Calculated volume per atom, density of states near the Fermi level and Fermi velocity for elemental crystals

Calculated volume per atom, density of states near the Fermi level and Fermi velocity of 13 elemental crystals (r2SCAN+D3(BJ), GPAW 26.7.0).

\begin{tabular}{lrrrr}
\hline
crystal & structure & volume per atom (Å³) & DOS within 0.2 eV of the Fermi level (states/eV per atom) & mean Fermi velocity (×10⁵ m/s) \\
\hline
Br & Immm & 29.80 & 0.55 & 8.384 \\
In & Pm-3m & 27.17 & 0.50 & 14.425 \\
I & I4/mmm & 38.76 & 0.48 & 12.824 \\
Li & fcc & 20.13 & 0.45 & 8.764 \\
Sb & Pm-3m & 28.76 & 0.44 & 16.521 \\
In & hcp & 25.75 & 0.44 & 14.831 \\
Na & bcc & 36.24 & 0.43 & 11.292 \\
In & fcc & 25.60 & 0.41 & 15.834 \\
Mg & bcc & 21.95 & 0.37 & 11.136 \\
As & Pm-3m & 19.43 & 0.37 & 17.208 \\
Al & fcc & 15.66 & 0.34 & 15.457 \\
Cu & fcc & 11.30 & 0.28 & 11.577 \\
Ag & bcc & 17.05 & 0.27 & 14.292 \\
\hline
\end{tabular}

I has the largest volume per atom (38.76 Å³), Cu the smallest volume per atom (11.30 Å³). A larger volume per atom tends to go with a higher density of states near the Fermi level, with some exceptions. Compared with In (Pm-3m), Na has the larger volume per atom (36.24 Å³ against 27.17 Å³), yet its density of states near the Fermi level of 0.43 states/eV per atom is lower than the 0.50 states/eV per atom of In (Pm-3m).